The table lists the band gaps of 9 crystals of four elements, calculated with LAK in VASP 6.6.1. Prior to these calculations, each structure was relaxed using HSE06. Unlike the other columns, the mean atomic mass follows directly from the formula.

```
crystal     structure  band gap (eV)  mean atomic mass (u)
CdGeAsP            Cc           1.06                  72.7
AlCoNO         Pmc2_1           1.33                  29.0
MgZn3Cd2S6       P31m           2.73                  53.1
AlCdNO         Pmc2_1           1.42                  42.3
SrAlGaS4       P4/nbm           3.48                  44.7
CdCu2SiTe4       Ama2           0.77                  97.2
MgAlNO         Pmc2_1           3.83                  20.3
Cd4SiSnO8        P2/m           1.47                  51.7
Lu4GeSnTe2        I-4           0.64                 143.3
```

- On the whole, entries whose mean atomic mass is higher show a smaller band gap.
- MgZn3Cd2S6 runs against this trend: its mean atomic mass is higher than that of AlCoNO (53.1 u against 29.0 u), yet its band gap, at 2.73 eV, is larger than the 1.33 eV of AlCoNO.
- Mean band gap: 2.52 eV for the 4 crystals that contain aluminium, 1.33 eV for the others.
- The largest band gap in the table belongs to MgAlNO (3.83 eV), the smallest to Lu4GeSnTe2 (0.64 eV).